**Computed defect formation energy and outward shift of the neighbours of point defects in crystals that contain aluminium**

Calculated values (PET-OMAD-S, UPET 0.3.1) of the defect formation energy and outward shift of the neighbours are listed for 8 point defects in crystals that contain aluminium.

| crystal | crystal structure | defect | defect formation energy (eV) | mean outward shift of neighbours (Å) |
|---|---|---|---|---|
| Al2Ga | C2/m | Ga-on-Al antisite (next to 6 Al and 6 Ga), cell of 36 atoms | 0.07 | 0.01 |
| ScAlCu2O4 | C2/m | Al-on-Sc antisite, cell of 32 atoms | 1.24 | -0.14 |
| Zr4Al2CN | P-3m1 | C-on-N antisite, cell of 32 atoms | 1.78 | 0.01 |
| AlGa5P2N4 | P3m1 | Al-on-P antisite (next to 4 Ga), cell of 36 atoms | 1.90 | 0.07 |
| Al2InSb3 | Cm | In vacancy (site 2 of 2), cell of 23 atoms | 2.32 | -0.31 |
| AlGaSbP | R3m | P vacancy, cell of 27 atoms | 2.58 | -0.51 |
| Al3Ga3PN5 | P3m1 | N vacancy (site 5 of 5), cell of 35 atoms | 3.03 | -0.07 |
| Sc3AlN4 | C2/m | N vacancy (next to 2 Al and 4 Sc), cell of 47 atoms | 3.52 | 0.09 |

There is no clear relation between the defect formation energy and the outward shift of the neighbours of these crystals. The outward shift of the neighbours is largest for the N vacancy in Sc3AlN4 (0.09 Å) and smallest for the P vacancy in AlGaSbP (-0.51 Å).

The energies below are for neutral defects, with the pure elements as the source and sink of exchanged atoms.